### Results for crystals that contain copper: density of states near the Fermi level and formation energy

Calculated density of states near the Fermi level and formation energy for 8 crystals that contain copper are tabulated here. Method: LDA, program: VASP.

```json
[
  {"crystal": "SrCaCuO3", "structure": "Imm2", "DOS within 0.2 eV of the Fermi level (states/eV per atom)": 0.115, "formation energy (eV/atom)": -2.496},
  {"crystal": "AlCuPt2", "structure": "P4/mmm", "DOS within 0.2 eV of the Fermi level (states/eV per atom)": 0.182, "formation energy (eV/atom)": -0.728},
  {"crystal": "InNiCu", "structure": "P3m1", "DOS within 0.2 eV of the Fermi level (states/eV per atom)": 0.449, "formation energy (eV/atom)": -0.059},
  {"crystal": "Al2Cu", "structure": "P4/mmm", "DOS within 0.2 eV of the Fermi level (states/eV per atom)": 0.290, "formation energy (eV/atom)": -0.052},
  {"crystal": "Cu4AgAuSn4", "structure": "Pm", "DOS within 0.2 eV of the Fermi level (states/eV per atom)": 0.349, "formation energy (eV/atom)": 0.018},
  {"crystal": "Cu3Au3Sb2", "structure": "Pmm2", "DOS within 0.2 eV of the Fermi level (states/eV per atom)": 0.340, "formation energy (eV/atom)": 0.082},
  {"crystal": "Cu3Ir", "structure": "P6_3/mmc", "DOS within 0.2 eV of the Fermi level (states/eV per atom)": 0.907, "formation energy (eV/atom)": 0.163},
  {"crystal": "MnCu2", "structure": "P-3m1", "DOS within 0.2 eV of the Fermi level (states/eV per atom)": 0.996, "formation energy (eV/atom)": 0.203}
]
```

Of all entries, MnCu2 has the highest formation energy at 0.203 eV/atom, while SrCaCuO3 has the lowest at -2.496 eV/atom. Where the density of states near the Fermi level is higher, the formation energy is higher in most cases. InNiCu and Cu3Au3Sb2 run against this: InNiCu has the higher density of states near the Fermi level (0.449 states/eV per atom against 0.340 states/eV per atom), yet its formation energy is lower, -0.059 eV/atom against 0.082 eV/atom.